Here we look at 12 crystals that contain oxygen. For each one, the table gives the band gap, effective electron mass and mean nearest-neighbour distance as calculated with PBEsol using the unnamed code.

```
crystal                 band gap (eV)  electron mass (mₑ)  mean nearest-neighbour distance (Å)
Sr4SnPbO8 (C2/m)                  2.1                0.50                                 2.17
Y2AlGaO6 (R3)                     5.0                0.58                                 1.97
Ba4ZrHfPb2O12 (I4/mmm)            0.6                0.20                                 2.26
HfGe3O8 (Immm)                    1.6                0.26                                 1.91
Ba2CaSn3O9 (Cmmm)                 1.1                0.18                                 2.20
I2O5 (P2_1/c)                     2.7                0.77                                 1.84
Mg2Zn3CdO6 (P3m1)                 1.3                0.24                                 2.14
K3TaO8 (I-42m)                    3.3                1.47                                 1.83
ZrHf2SnO8 (Pmm2)                  2.6                0.44                                 2.05
BiPO4 (Cmcm)                      3.8                0.53                                 1.69
BaAlGaO4 (P6_3)                   3.6                0.41                                 1.92
ZnCdC2O6 (R-3)                    3.3                0.72                                 1.47
```

One trend stands out: when the effective electron mass is larger, the mean nearest-neighbour distance is in most cases smaller. Not every pair follows it. Compare Sr4SnPbO8 and HfGe3O8: the effective electron mass of Sr4SnPbO8 is 0.50 mₑ, that of HfGe3O8 is 0.26 mₑ, but for the mean nearest-neighbour distance we find 2.17 Å for Sr4SnPbO8 and 1.91 Å for HfGe3O8, so the mean nearest-neighbour distance of Sr4SnPbO8 is larger. Likewise, comparing I2O5 and BiPO4 shows that the tendency does not always hold. The effective electron mass is larger for I2O5 (0.77 mₑ) than for BiPO4 (0.53 mₑ), but the mean nearest-neighbour distance is larger for I2O5 (1.84 Å) than for BiPO4 (1.69 Å). Looking down the column, Ba4ZrHfPb2O12 has the largest mean nearest-neighbour distance in the table (2.26 Å), while ZnCdC2O6 has the smallest (1.47 Å).

Keep in mind that PBEsol usually gives band gaps smaller than the measured values.